PET-MAD-S 1.6 calculations in UPET 0.3.1 give the elastic constant C11, bulk modulus and Young's modulus shown below for 13 crystals of space group P-6m2 that contain sulfur.

\begin{tabular}{lrrr}
\hline
crystal & C11 (GPa) & bulk modulus (GPa) & Young's modulus (GPa) \\
\hline
Ba2Na2CS & 59 & 34.4 & 36.5 \\
LiScSeS & 73 & 57.2 & 46.9 \\
Ta2SeS & 184 & 154.3 & 146.9 \\
Ba2Cu2CS & 78 & 58.2 & 36.6 \\
Al4P2S3 & 164 & 82.5 & 82.2 \\
Y2Nb2SeSN4 & 227 & 154.2 & 138.9 \\
La2TiS2N2 & 159 & 104.1 & 78.8 \\
NaNbSeS & 150 & 71.4 & 113.0 \\
ZrTi7S8 & 194 & 121.1 & 193.8 \\
Ba2Ag2CS & 80 & 36.0 & 33.0 \\
V2SiAs2S2 & 147 & 95.4 & 101.3 \\
Ba2Li2CS & 71 & 39.7 & 56.1 \\
Ti7NbS8 & 198 & 123.5 & 198.6 \\
\hline
\end{tabular}

A higher bulk modulus mostly goes with a higher elastic constant C11. An exception: LiScSeS has the higher bulk modulus (57.2 GPa against 36.0 GPa for Ba2Ag2CS) but a lower elastic constant C11 (73 GPa against 80 GPa).